We calculated the mean nearest-neighbour distance and density of states near the Fermi level for 15 films with (10-10) faces using PBE in VASP, and the results are gathered in the table.

| crystal | crystal structure | film | mean nearest-neighbour distance (Å) | DOS within 0.2 eV of the Fermi level (states/eV per atom) |
|---|---|---|---|---|
| ZrTaB2(10-10) | R-3m | 3.9 Å | 2.183 | 0.488 |
| Nb2C(10-10) | – | 8 Å, Nb at the surface | 2.150 | 0.879 |
| In6Sb5P(10-10) | P-3m1 | 7.3 Å | 2.877 | 0.366 |
| Mg2Zn(10-10) | P-62m | 18.5 Å | 2.861 | 0.342 |
| ZrN(10-10) | – | 8 Å, Zr at the surface | 2.244 | 0.386 |
| NiSb(10-10) | NiAs type | 13.7 Å | 2.567 | 0.640 |
| AlNi(10-10) | R-3m | 5.5 Å | 2.418 | 0.752 |
| TaCu(10-10) | R-3m | 5.7 Å | 2.677 | 0.912 |
| AuSn(10-10) | NiAs type | 3.8 Å | 2.795 | 0.662 |
| Ti(10-10) | hcp | 12.7 Å | 2.842 | 1.562 |
| Pd(10-10) | hcp | 19.2 Å | 2.739 | 2.319 |
| Zn(10-10) | – | 12 Å, Zn at the surface | 2.656 | 0.278 |
| LaY(10-10) | R-3m | 4.2 Å | 3.478 | 2.388 |
| TaMoN2(10-10) | P-3m1 | 10.0 Å | 2.148 | 0.416 |
| CuAuSn2(10-10) | P-3m1 | 14.9 Å | 2.690 | 0.417 |

The mean nearest-neighbour distance spans a range from 2.148 Å for TaMoN2(10-10) up to 3.478 Å for LaY(10-10), which mark the smallest and largest values in the set. If you sort the entries by density of states near the Fermi level, the mean nearest-neighbour distance does not follow any clear pattern.